**Calculated values of mean nearest-neighbour distance, layer spacing and energy above the bulk for sheets that contain hafnium**

Using PET-MAD-S 1.6+D3(BJ) in UPET, we calculate the mean nearest-neighbour distance, layer spacing and energy above the bulk for each of 16 sheets that contain hafnium. The table shows the values.

| crystal | form | mean nearest-neighbour distance (Å) | layer spacing (Å) | energy above the bulk (J/m²) |
|---|---|---|---|---|
| HfTiN2Cl2 | 2 layers | 2.1863 | 8.01 | 0.265 |
| HfNCl | 2 layers | 2.2777 | 8.02 | 0.227 |
| HfPtS4 | 2 layers | 2.4300 | 5.67 | 0.387 |
| Hf2TiS6 | 2 layers | 2.4751 | 5.80 | 0.407 |
| Hf3TiS8 | 2 layers | 2.4802 | 5.81 | 0.395 |
| HfS2 | 2 layers | 2.5423 | 5.85 | 0.354 |
| Zr2Hf3S10 | 2 layers | 2.5471 | 5.82 | 0.350 |
| HfSnS4 | 2 layers | 2.5533 | 5.90 | 0.330 |
| ZrHfSeS3 | 2 layers | 2.5663 | 5.92 | 0.351 |
| ZrHf3Se3S5 | 2 layers | 2.5741 | 6.01 | 0.353 |
| ZrHfSe2S2 | 2 layers | 2.5872 | 6.08 | 0.359 |
| Hf3TiSe8 | 2 layers | 2.6106 | 6.16 | 0.369 |
| Hf4TiSe10 | 2 layers | 2.6266 | 6.18 | 0.368 |
| HfSe2 | 5 layers | 2.6638 | 6.22 | 0.340 |
| ZrHf2Se6 | 2 layers | 2.6657 | 6.19 | 0.344 |
| HfSnSe4 | 2 layers | 2.6765 | 6.23 | 0.317 |

Sorting the rows by layer spacing shows that the energy above the bulk mostly drops along the way, so a larger layer spacing tends to mean a lower energy above the bulk. Hf3TiSe8 and Zr2Hf3S10 go against this tendency: Hf3TiSe8 has the larger layer spacing (6.16 Å against 5.82 Å), yet its energy above the bulk is higher, 0.369 J/m² against 0.350 J/m². Likewise, Hf4TiSe10 shows the larger layer spacing (6.18 Å, compared with 5.90 Å for HfSnS4), while its energy above the bulk is higher: 0.368 J/m² against 0.330 J/m² for HfSnS4. We split the table into the 9 crystals that contain sulfur and the others. The mean energy above the bulk is 0.365 J/m² for the first group and 0.319 J/m² for the second. The energy above the bulk ranges from 0.227 J/m² for HfNCl to 0.407 J/m² for Hf2TiS6.